# Data on crystals of space group P6/mmm that contain boron: density and volume per atom

Listed here are 13 crystals of space group P6/mmm that contain boron together with their density and volume per atom, which were computed with PBE using VASP. The mean atomic mass needs no calculation of the crystal and is obtained from the formula alone.

```
crystal	density (g/cm³)	mean atomic mass (u)	volume per atom (Å³)
Ca2B5	1.6	19.2	19.77
BC5	2.5	11.8	8.00
B2C	2.6	11.2	7.22
Al3BP4	3.1	27.0	14.64
Al3B2Sb	3.8	37.4	16.26
GaB5	4.1	20.6	8.37
B2SbN	4.1	39.3	15.75
HfB4	4.2	44.3	17.44
PtB10	4.3	27.6	10.59
AlB2As3	4.8	45.6	15.74
YbB2	9.3	64.9	11.62
Hf2B	12.3	122.6	16.56
HfW3B2	14.7	125.3	14.19
```

Among the entries, HfW3B2 has the highest density at 14.7 g/cm³, while Ca2B5 has the lowest, at 1.6 g/cm³. In general, a higher density goes along with a higher mean atomic mass in this set. The tendency does not hold for every pair. B2C has the higher density (2.6 g/cm³ against 1.6 g/cm³ for Ca2B5), yet its mean atomic mass of 11.2 u is lower than that of Ca2B5, at 19.2 u. Because density is mean atomic mass divided by volume per atom, the heavier atoms of Ca2B5 are more than offset by its larger volume per atom, 19.77 Å³ against 7.22 Å³ for B2C, making Ca2B5 the less dense of the two. For the 3 crystals that contain hafnium, the mean density comes to 10.4 g/cm³, and for the others to 4.0 g/cm³.

Because PBE usually overestimates volumes slightly, the densities it gives are slightly lower than measured.